Table of elastic constant C11 and effective electron mass for crystals that contain titanium

For 7 crystals that contain titanium, the table gives the elastic constant C11 and effective electron mass. The values come from calculations with LDA, carried out in SIESTA.

```
crystal	structure	C11 (GPa)	electron mass (mₑ)
CaTiO3	cubic perovskite	406.05	0.494
BaTiO3	cubic perovskite	354.71	0.525
TiSnPb2O6	Fm-3m	329.02	0.280
Ba2TiPbO6	Fm-3m	300.97	0.364
TiNiGe	half-Heusler	278.77	0.900
TiSnF6	Fm-3m	161.14	2.948
TiSiO4	F-43m	144.22	3.323
```

Of all crystals in the table, TiSiO4 has the largest effective electron mass, at 3.323 mₑ. The smallest effective electron mass belongs to TiSnPb2O6, at 0.280 mₑ. The elastic constant C11 and the effective electron mass broadly run in opposite directions. The tendency does not hold for CaTiO3 and TiSnPb2O6. Although the elastic constant C11 is higher for CaTiO3, at 406.05 GPa compared with 329.02 GPa, its effective electron mass of 0.494 mₑ is larger than the 0.280 mₑ of TiSnPb2O6.